Below are 9 crystals of space group Pmn2_1. The formation energies in the table come from r2SCAN calculations run in GPAW 26.7.0. The mean atomic mass is given by the composition, so it does not come out of the calculations.

```json
[
  {"crystal": "CoPtSiGe", "mean atomic mass (u)": 89, "formation energy (eV/atom)": -0.412},
  {"crystal": "TiPtSiGe", "mean atomic mass (u)": 86, "formation energy (eV/atom)": -0.462},
  {"crystal": "Si2Ge3Pb", "mean atomic mass (u)": 80, "formation energy (eV/atom)": 0.136},
  {"crystal": "AlAgSe2", "mean atomic mass (u)": 73, "formation energy (eV/atom)": -0.627},
  {"crystal": "ZnBi2O6", "mean atomic mass (u)": 64, "formation energy (eV/atom)": -0.949},
  {"crystal": "TaNbO4", "mean atomic mass (u)": 56, "formation energy (eV/atom)": -2.793},
  {"crystal": "NbMoS4", "mean atomic mass (u)": 53, "formation energy (eV/atom)": -0.860},
  {"crystal": "AlCuS2", "mean atomic mass (u)": 39, "formation energy (eV/atom)": -0.889},
  {"crystal": "CrHO2", "mean atomic mass (u)": 21, "formation energy (eV/atom)": -1.910}
]
```

Si2Ge3Pb has the highest formation energy in the table at 0.136 eV/atom, and TaNbO4 the lowest formation energy at −2.793 eV/atom. There is a tendency for the formation energy to be higher where the mean atomic mass is higher. Compare ZnBi2O6 with NbMoS4: at 64 u against 53 u, the mean atomic mass of ZnBi2O6 is higher, while its formation energy of −0.949 eV/atom is lower than the −0.860 eV/atom of NbMoS4. Averaged over the 3 entries that contain oxygen, the formation energy is −1.884 eV/atom. The remaining crystals average −0.519 eV/atom.